Crystals of space group P6/mmm that contain zinc: lattice parameter a and density of states near the Fermi level

Here we report the lattice parameter a and density of states near the Fermi level for 8 crystals of space group P6/mmm that contain zinc, all calculated with PBEsol using the unnamed plane-wave code.

```
crystal,a (Å),DOS within 0.2 eV of the Fermi level (states/eV per atom)
Mn3ZnGe2,5.0165,0.99
SrZn5,5.4236,0.37
ZnCo,4.8062,0.74
ThZn2,4.4972,1.00
LaZn2,4.6053,0.83
LaZn5,5.3576,0.39
CaZn5,5.2879,0.33
YZn3C2,5.1489,0.40
```

At 5.4236 Å, the lattice parameter a of SrZn5 is the largest in the table. ThZn2 sits at the other end with 4.4972 Å. Crystals with a larger lattice parameter a mostly have a lower density of states near the Fermi level. Compare Mn3ZnGe2 with ZnCo: Mn3ZnGe2 has a larger lattice parameter a (5.0165 Å against 4.8062 Å), and still its density of states near the Fermi level is higher (0.99 states/eV per atom against 0.74 states/eV per atom).